### Ionisation energy, band gap and electron affinity for films that contain aluminium

This table holds calculated ionisation energy, band gap and electron affinity for 12 films that contain aluminium. The calculations used AM05 as implemented in SIESTA 5.4.2. All structures had been relaxed with PBE prior to the calculations.

| crystal | crystal structure | film | ionisation energy (eV) | band gap (eV) | electron affinity (eV) |
|---|---|---|---|---|---|
| AlGa2InAs4(11-20) | R3m | 10.3 Å | 4.88 | 0.910 | 3.97 |
| Al4SbAs2P(11-20) | R3m | 8.2 Å | 4.98 | 0.939 | 4.04 |
| AlAuO2(11-20) | P6_3/mmc | 4.4 Å | 5.10 | 0.947 | 4.16 |
| AlGaIn2N4(010) | Cm | 6.7 Å | 5.34 | 1.092 | 4.25 |
| Sc2AlIn2N5(010) | Imm2 | 9.1 Å | 3.93 | 1.284 | 2.65 |
| AlInAs2(11-20) | R3m | 8.4 Å | 5.08 | 1.303 | 3.78 |
| Al5GaAs6(10-10) | P31m | 18.2 Å | 5.10 | 1.345 | 3.76 |
| Al2GaInN4(11-20) | P3m1 | 6.5 Å | 5.41 | 1.442 | 3.97 |
| AlGaSbAs(11-20) | R3m | 4.2 Å | 5.08 | 1.617 | 3.47 |
| NaAlO2(010) | Pna2_1 | 3.5 Å | 5.24 | 2.737 | 2.50 |
| AlH3(11-20) | R-3c | 4.5 Å | 6.12 | 2.760 | 3.36 |
| Al2O3(0001) | R-3c | 8.7 Å | 6.57 | 4.834 | 1.73 |

A larger electron affinity mostly goes with a smaller band gap in this table. AlGaIn2N4(010) has a larger electron affinity than AlGa2InAs4(11-20) (4.25 eV against 3.97 eV). Its band gap is nevertheless larger: 1.092 eV against 0.910 eV. The mean electron affinity is 2.80 eV among the 3 crystals that contain oxygen and 3.69 eV among the others. For AlGaIn2N4(010) the electron affinity is 4.25 eV, the largest electron affinity listed. For Al2O3(0001) it is 1.73 eV, the smallest electron affinity listed.